Computed mean nearest-neighbour distance, elastic constant C44, elastic constant C33 and minimum optical phonon frequency of crystals of space group R-3m

Calculations with LAMMPS 22 Jul 2025 at the EAM level supply the mean nearest-neighbour distance, elastic constant C44, elastic constant C33 and minimum optical phonon frequency of the 11 crystals of space group R-3m assembled in the table.

<table>
<tr><th>crystal</th><th>mean nearest-neighbour distance (Å)</th><th>C44 (GPa)</th><th>C33 (GPa)</th><th>min. optical phonon at Γ (cm⁻¹)</th></tr>
<tr><td>Fe6CoPt</td><td>2.45</td><td>73.8</td><td>385</td><td>115.91</td></tr>
<tr><td>Zr2Ta3</td><td>2.90</td><td>49.1</td><td>236</td><td>104.98</td></tr>
<tr><td>Ti2Co3Ag</td><td>2.60</td><td>45.0</td><td>202</td><td>−32.44</td></tr>
<tr><td>CoCu3</td><td>2.53</td><td>44.6</td><td>239</td><td>77.95</td></tr>
<tr><td>Co3Ag2</td><td>2.57</td><td>44.4</td><td>230</td><td>57.25</td></tr>
<tr><td>Fe4Pd3</td><td>2.59</td><td>43.8</td><td>248</td><td>41.63</td></tr>
<tr><td>Fe3Pd2</td><td>2.60</td><td>43.6</td><td>259</td><td>56.24</td></tr>
<tr><td>Ni3Au2</td><td>2.61</td><td>37.6</td><td>199</td><td>40.00</td></tr>
<tr><td>CoAg3</td><td>2.73</td><td>35.2</td><td>195</td><td>57.78</td></tr>
<tr><td>NiAg</td><td>2.73</td><td>33.5</td><td>200</td><td>94.14</td></tr>
<tr><td>Al7Ag</td><td>2.86</td><td>25.3</td><td>124</td><td>40.44</td></tr>
</table>

The highest elastic constant C44 in the set belongs to Fe6CoPt (73.8 GPa), and the lowest to Al7Ag (25.3 GPa). In most of these crystals a higher elastic constant C33 is matched by a higher elastic constant C44, although this holds as a tendency rather than a rule. One departure from the trend concerns Fe3Pd2 and Ti2Co3Ag. Although the elastic constant C33 of Fe3Pd2 is higher, at 259 GPa compared with 202 GPa, its elastic constant C44 is lower, 43.6 GPa against 45.0 GPa. For the 3 crystals that contain iron, the mean elastic constant C44 comes to 53.7 GPa, and for the remaining crystals to 39.3 GPa. Imaginary phonon frequencies appear in the table with a negative sign. Wherever they occur, the structure in its present form is not stable.